Table of ionisation energy, band gap and electron affinity for films with (010) faces

The table lists 10 films with (010) faces together with their ionisation energy, band gap and electron affinity, calculated with PBE+D3(BJ) in CP2K 2026.2. The crystal structures had previously been relaxed with PBEsol.

```
crystal          crystal structure    film  ionisation energy (eV)  band gap (eV)  electron affinity (eV)
GaAuO3(010)                     Cc  12.5 Å                   6.349          1.359                   4.991
MgZn2CdO4(010)                  Cm   8.3 Å                   5.709          1.382                   4.327
AlGaS3(010)                     Cm   3.6 Å                   5.366          1.401                   3.965
AlGaInP3(010)                 Imm2   9.9 Å                   5.334          0.946                   4.388
ZnCd3HgTe5(010)                 Cm   6.8 Å                   5.077          1.423                   3.654
AlBPN(010)                      Cm   6.1 Å                   4.949          1.256                   3.693
InTe(010)                     C2/m   8.9 Å                   4.940          0.545                   4.396
Mg5ZnO6(010)                  Cmmm   6.3 Å                   4.259          2.350                   1.909
Sr3As4(010)                   Fdd2   8.9 Å                   3.275          0.682                   2.594
Na3AlGeSe(010)                Ima2  13.8 Å                   2.678          0.470                   2.207
```

The largest electron affinity in the table belongs to GaAuO3(010), with 4.991 eV, and the smallest to Mg5ZnO6(010), with 1.909 eV. The ionisation energy and the electron affinity tend to rise together across the table. Of AlGaS3(010) and InTe(010), it is AlGaS3(010) that has the higher ionisation energy (5.366 eV, against 4.940 eV for InTe(010)). Its electron affinity, however, is smaller: 3.965 eV against 4.396 eV. Of the crystals listed, 3 contain gallium. Their mean electron affinity is 4.448 eV, while that of the others is 3.254 eV.